Table of maximum gap near the Fermi level and substitution energy for hydrogen-doped crystals that contain oxygen

This entry covers 8 hydrogen-doped crystals that contain oxygen. Their maximum gap near the Fermi level and substitution energy were calculated with PBEsol, using Quantum ESPRESSO.

| crystal | crystal structure | defect | max. gap near the Fermi level (eV) | substitution energy (eV) |
|---|---|---|---|---|
| SiO2 | P6_322 | H-doped, cell of 36 atoms | 3.3 | 6.609 |
| Mg4ZnO5 | R-3m | H-doped, cell of 40 atoms | 3.6 | 6.170 |
| ZrO2 | P4_2/nmc | H-doped, cell of 24 atoms | 3.7 | 5.502 |
| MgZn2O3 | P3m1 | H-doped, cell of 24 atoms | 1.5 | 5.385 |
| Nb2O5 | Pbam | H-doped, cell of 28 atoms | 2.5 | 4.402 |
| Ta2O5 | Cmmm | H-doped, cell of 28 atoms | 2.4 | 4.332 |
| KLaTi2O6 | Pmm2 | H-doped, cell of 40 atoms | 2.0 | 3.651 |
| Na2Mn3O7 | P-1 | H-doped, cell of 24 atoms | 0.4 | 3.579 |

A higher substitution energy usually goes with a larger maximum gap near the Fermi level here. This is a tendency, not a strict rule. H-doped SiO2 and H-doped ZrO2 do not fit the tendency. The substitution energy is 6.609 eV for H-doped SiO2 and 5.502 eV for H-doped ZrO2. The maximum gap near the Fermi level is 3.3 eV for H-doped SiO2 and 3.7 eV for H-doped ZrO2, so the maximum gap near the Fermi level of H-doped SiO2 is smaller. The substitution energy is highest for H-doped SiO2, with 6.609 eV. It is lowest for H-doped Na2Mn3O7, with 3.579 eV.

Only neutral defects are considered. Their energies assume exchange of atoms with the pure elements.